# Properties of elemental crystals: electron mean free path at 300 K, mean nearest-neighbour distance, density and electron–phonon coupling constant

The table lists the electron mean free path at 300 K, mean nearest-neighbour distance, density and electron–phonon coupling constant of 8 elemental crystals, as calculated with PBEsol in the unnamed code.

```
crystal  structure  electron mean free path at 300 K (nm)  mean nearest-neighbour distance (Å)  density (g/cm³)  electron–phonon coupling λ
Nb             bcc                                   2.75                                2.832            8.824                         1.4
In          I4/mmm                                  10.00                                3.188            7.466                         0.9
Ir             hcp                                   5.58                                2.706           22.611                         0.5
Al             hcp                                  18.49                                2.840            2.746                         0.5
Al             fcc                                  23.05                                2.839            2.770                         0.4
Ir             fcc                                   9.13                                2.708           22.723                         0.4
Rh             fcc                                   8.36                                2.673           12.657                         0.4
Au             fcc                                  36.18                                2.886           19.238                         0.2
```

At the top of the range in electron mean free path at 300 K stands Au with 36.18 nm. At the bottom stands Nb with 2.75 nm. Where the electron mean free path at 300 K is longer, the mean nearest-neighbour distance is usually larger too. An exception is seen for Al (fcc) and In: Al (fcc) has the longer electron mean free path at 300 K of the two (23.05 nm against 10.00 nm), yet its mean nearest-neighbour distance is smaller (2.839 Å against 3.188 Å). Against the tendency as well, a mean nearest-neighbour distance of 2.673 Å is computed for Rh, which is smaller than the 2.832 Å of Nb, although the electron mean free path at 300 K of Rh (8.36 nm) is longer than that of Nb (2.75 nm).